### Shear modulus, maximum zone-centre phonon frequency without LO shift, Poisson's ratio and longitudinal speed of sound of crystals of space group P6_3/mmc from calculation

Calculations with UPET 0.3.1 at the PET-OMAD-S level yielded the shear modulus, maximum zone-centre phonon frequency without LO shift, Poisson's ratio and longitudinal speed of sound reported below for 14 crystals of space group P6_3/mmc.

```
crystal,shear modulus (GPa),"max. phonon at Γ, no LO shift (cm⁻¹)",Poisson's ratio,longitudinal speed of sound (km/s)
Li3N,51.3,619,0.207,9.0
Ti3GaC2,114.6,666,0.207,7.6
Nb2AsC,117.3,603,0.260,6.7
CuScO2,30.5,739,0.400,6.3
GaCuO2,55.5,745,0.347,6.1
LiAlGa,14.9,364,0.372,4.6
Li3Sb,23.1,424,0.182,4.4
Ag,44.4,176,0.326,4.0
GaInSe3,16.1,260,0.379,3.8
BaAgAs,29.3,167,0.250,3.7
BaLiSb,23.4,325,0.197,3.6
K3As,6.5,137,0.289,3.2
Au,21.7,145,0.436,3.1
K3Sb,6.5,130,0.277,3.0
```

The shear modulus and the longitudinal speed of sound tend to increase together, so that crystals whose shear modulus is higher mostly show a higher longitudinal speed of sound. Not all pairs follow the trend. For BaAgAs, the shear modulus is higher than for LiAlGa (29.3 GPa against 14.9 GPa), while the longitudinal speed of sound of BaAgAs (3.7 km/s) is lower than that of LiAlGa (4.6 km/s).